## Calculated density and mean nearest-neighbour distance for crystals that contain tungsten

The density and mean nearest-neighbour distance shown here were calculated for 11 crystals that contain tungsten with MACE 0.3.16 at the MACE-MPA-0 level. The mean atomic mass needs no calculation, since it follows from each formula. The calculations say nothing about whether all of these crystals can be prepared. A number of them are purely hypothetical so far.

```
crystal            mean atomic mass (u)  density (g/cm³)  mean nearest-neighbour distance (Å)
Na2WO4 (spinel)                   41.97              4.9                                 2.00
HfVIrWO8 (Pmmm)                   61.12              8.6                                 2.01
WBi2O6 (Cmce)                     77.53              9.1                                 2.08
VW4N5 (I4/m)                      85.63             14.1                                 2.09
CrWN2 (P-6m2)                     65.96             11.7                                 2.12
NbWC2 (Pmm2)                      75.19             11.4                                 2.21
TiAl2W3C2 (P3m1)                  84.67             10.6                                 2.27
Ti2Cu3IrW2 (I4mm)                105.78             12.2                                 2.60
Re2W (I4/mmm)                    185.42             20.2                                 2.69
NbW (Cmm2)                       138.37             13.5                                 2.77
Nb2W (Fmmm)                      123.22             11.7                                 2.80
```

For most crystals, the larger the mean nearest-neighbour distance, the higher the mean atomic mass. CrWN2 and WBi2O6 go against this. CrWN2 has the larger mean nearest-neighbour distance (2.12 Å against 2.08 Å), yet its mean atomic mass, 65.96 u, is lower than that of WBi2O6, 77.53 u. At 2.80 Å, the mean nearest-neighbour distance of Nb2W is the largest in the table. At 2.00 Å, that of Na2WO4 is the smallest.